Calculated bulk modulus and electronic permittivity of crystals that contain aluminium

The table lists the bulk modulus and electronic permittivity of 8 crystals that contain aluminium. All values were calculated with PBE+D3(BJ) in the unnamed plane-wave code.

| crystal | structure | bulk modulus (GPa) | electronic relative permittivity |
|---|---|---|---|
| Al2TeSe | R3m | 27.91 | 7.7 |
| Al4TeSe2S | P3m1 | 30.33 | 7.1 |
| Al4Se3S | P3m1 | 31.50 | 6.5 |
| Al8Se5S3 | P3m1 | 31.78 | 6.5 |
| Al2SeS | P-3m1 | 32.60 | 6.4 |
| Al2SeS | P-6m2 | 32.47 | 6.3 |
| Li3AlGa2S6 | C2 | 28.45 | 5.5 |
| Li3Al2GaS6 | C2 | 28.76 | 5.1 |

In the table, the bulk modulus ranges from 27.91 GPa for Al2TeSe to 32.60 GPa for Al2SeS (P-3m1). So Al2SeS (P-3m1) has the highest bulk modulus and Al2TeSe the lowest bulk modulus. There is no clear trend between electronic permittivity and bulk modulus in this set of crystals.